**Calculated band gap, density and formation energy of crystals of space group P6_3mc**

For 12 crystals of space group P6_3mc, the band gap, density and formation energy were calculated with rev-vdW-DF2. The calculations were performed with VASP 6.6.1, and the results are collected in the table. Mean atomic masses were obtained from the chemical formulas rather than from the calculations.

| crystal | band gap (eV) | density (g/cm³) | mean atomic mass (u) | formation energy (eV/atom) |
|---|---|---|---|---|
| HgPbSeS | 0.557 | 7.44 | 129.7 | -0.27 |
| HfTeSe | 0.000 | 7.71 | 128.4 | -0.93 |
| GePb3C2 | 0.000 | 8.58 | 119.7 | 1.19 |
| SnTeSe | 0.000 | 6.38 | 108.4 | -0.09 |
| CdPbSeS | 1.008 | 6.25 | 107.7 | -0.51 |
| MoTeSe | 0.645 | 7.36 | 100.8 | -0.45 |
| NbTeSe | 0.000 | 6.76 | 99.8 | -0.64 |
| ZnPbSeS | 0.575 | 6.21 | 95.9 | -0.57 |
| MgPbSeS | 1.302 | 5.21 | 85.6 | -0.92 |
| HfSiC2 | 0.996 | 7.29 | 57.6 | -0.07 |
| MoN | 0.000 | 9.10 | 55.0 | -0.61 |
| TiSiC2 | 1.156 | 3.54 | 25.0 | -0.13 |

The mean atomic mass does not follow the formation energy in any clear way for these crystals.